The table lists density, transverse speed of sound and formation energy for 16 crystals that contain aluminium. All values were calculated at the LDA level with SIESTA.

```
crystal        structure  density (g/cm³)  transverse speed of sound (km/s)  formation energy (eV/atom)
GaAlP2             P-4m2             3.29                               3.9                     -0.5029
Al3As2P            I-4m2             3.34                               3.6                     -0.5332
LiAlGe      half-Heusler             3.41                               4.1                     -0.3484
Al4As3P            P-43m             3.44                               3.5                     -0.5266
NaAl2AgSe4           I-4             4.26                               1.6                     -0.7980
Sc2AlN3            P-3m1             4.40                               6.2                     -2.2760
Al2Co             P4/mmm             4.41                               4.4                     -0.4829
Al2CuAsTe2         I-4m2             4.94                               2.5                     -0.3061
YAlAs2            P4/mmm             5.14                               2.9                     -0.8079
Al2Ru       antifluorite             5.37                               2.8                     -0.3018
AlGaSe3              R-3             5.39                               2.4                     -0.6805
Sr2VAlO6           Fm-3m             5.47                               4.9                     -3.3829
AlNi           CsCl type             6.25                               3.7                     -0.7209
Al2Ir       antifluorite             8.34                               2.3                     -0.6901
AlMo3              Pm-3n             8.87                               3.9                     -0.2505
AlPtMo6             Pm-3            11.10                               3.4                     -0.1979
```

Of all entries, Sc2AlN3 has the highest transverse speed of sound, 6.2 km/s. NaAl2AgSe4 has the lowest one, 1.6 km/s. Knowing the transverse speed of sound tells little about the density here.